The table lists ionisation energy, mean nearest-neighbour distance and electron affinity for 12 single layers. All values were calculated with PBEsol in GPAW.

```
crystal	ionisation energy (eV)	mean nearest-neighbour distance (Å)	electron affinity (eV)
ZnAl2O4	4.752	1.80	3.080
As4Te3S3	4.830	2.57	4.750
InF	4.837	2.31	3.063
CdBiSbTe4	4.994	2.99	4.411
GeSnPI	5.139	2.63	4.136
AlBAs2	5.155	2.06	3.728
GeSnSb4Te2Se6	5.197	2.83	4.842
ZrHfP2ICl	5.585	2.60	4.520
Al4GaInTe3Se3	5.618	2.51	3.722
CoF2	5.872	2.04	5.648
CdGeBr2Cl4	7.322	2.40	5.114
ZrTe2O8	9.057	1.83	6.160
```

Crystals with a larger electron affinity mostly have a higher ionisation energy as well. The tendency does not hold for As4Te3S3 and Al4GaInTe3Se3. Here As4Te3S3 has the larger electron affinity, 4.750 eV against 3.722 eV, but a lower ionisation energy, 4.830 eV against 5.618 eV. Splitting the table, the 3 crystals that contain aluminium average 3.510 eV in electron affinity. The others average 4.738 eV.